This table gives calculated values of the formation energy, net spin moment per atom and volume per atom for 8 crystals of space group R-3m, obtained with PBE in VASP.

```
crystal      formation energy (eV/atom)  net moment per atom (μB)  volume per atom (Å³)
Mn4AlCo8Si3                      −0.430                      1.19                  11.2
CrAl3Cd2S8                       −0.893                      0.21                  19.8
Fe2Rh8As3P2                      −0.443                      0.18                  14.8
VCo2Ni                           −0.203                      0.00                  11.0
Cr6FeMo6                          0.077                      0.00                  13.5
HfMn2Pd9                         −0.435                      0.00                  15.5
Sr3Al7Fe2                        −0.197                      0.00                  20.8
V6ZnAg6                           0.477                      0.00                  16.9
```

With some exceptions, the crystals with higher formation energies are those with smaller net spin moments per atom. The tendency does not hold for Mn4AlCo8Si3 and Fe2Rh8As3P2. The formation energy of Mn4AlCo8Si3, −0.430 eV/atom, is higher than that of Fe2Rh8As3P2, −0.443 eV/atom, but its net spin moment per atom, 1.19 μB, is larger than the 0.18 μB of Fe2Rh8As3P2. Compare Mn4AlCo8Si3 and HfMn2Pd9. Their formation energies, −0.430 eV/atom and −0.435 eV/atom, are close, while their net spin moments per atom, 1.19 μB and 0.00 μB, differ markedly.